**Crystals of space group Pnma: refractive index and band gap**

Below are calculated values of the refractive index and band gap for 13 crystals of space group Pnma. The method throughout was r2SCAN, run in the unnamed plane-wave code.

```
crystal  long-wavelength refractive index  band gap (eV)
LaLuSe3                               2.7            2.2
MgH2                                  2.2            2.5
ScTa3O9                               2.3            3.2
RbPbBr3                               1.9            3.2
LuTa3O9                               2.3            3.2
YTa3O9                                2.3            3.3
LaTa3O9                               2.3            3.3
Y3NbO7                                2.1            3.5
PbF2                                  1.9            4.8
BaBr2                                 1.8            4.8
BaCl2                                 1.7            5.6
CaCl2                                 1.8            5.7
YAlO3                                 2.0            6.3
```

On the whole, crystals with a larger band gap have a lower refractive index. The tendency is not without exceptions. It does not hold for YAlO3 against BaBr2: band gap 6.3 eV against 4.8 eV, but refractive index 2.0 against 1.8, so the refractive index of YAlO3 is higher.